Computed ionisation energy, mean nearest-neighbour distance and electron affinity of films that contain tin

The table lists the ionisation energy, mean nearest-neighbour distance and electron affinity of 8 films that contain tin, calculated with PBE in GPAW.

```
crystal           crystal structure                     film  ionisation energy (eV)  mean nearest-neighbour distance (Å)  electron affinity (eV)
Ge2Sn3O10(001)                    –   8 Å, Ge at the surface                     7.4                                 1.91                    6.86
Si6SnC(11-20)                   R3m                    3.8 Å                     4.7                                 2.13                    4.49
Ge2SnTe3(010)                    Cm                    6.5 Å                     4.8                                 2.77                    4.31
Sn2SeS(100)                  Pmn2_1                    6.2 Å                     5.1                                 2.57                    4.29
Lu3Zn2AuSn3(110)                  –   7 Å, Zn at the surface                     4.1                                 2.84                    3.97
Sr2TiSnO6(100)                 I4/m                   11.3 Å                     6.2                                 2.06                    3.50
SnPbTeS(010)                     Cm                    4.4 Å                     4.7                                 2.74                    3.44
Mg2Sn(111)                        –  12 Å, Mg at the surface                     3.4                                 2.89                    3.24
```

Crystals with a higher ionisation energy mostly have a smaller mean nearest-neighbour distance. An exception: the ionisation energy of Ge2SnTe3(010) is higher than that of Si6SnC(11-20) (4.8 eV against 4.7 eV), but its mean nearest-neighbour distance is larger (2.77 Å against 2.13 Å). Of all entries, Mg2Sn(111) has the largest mean nearest-neighbour distance and Ge2Sn3O10(001) the smallest: 2.89 Å and 1.91 Å.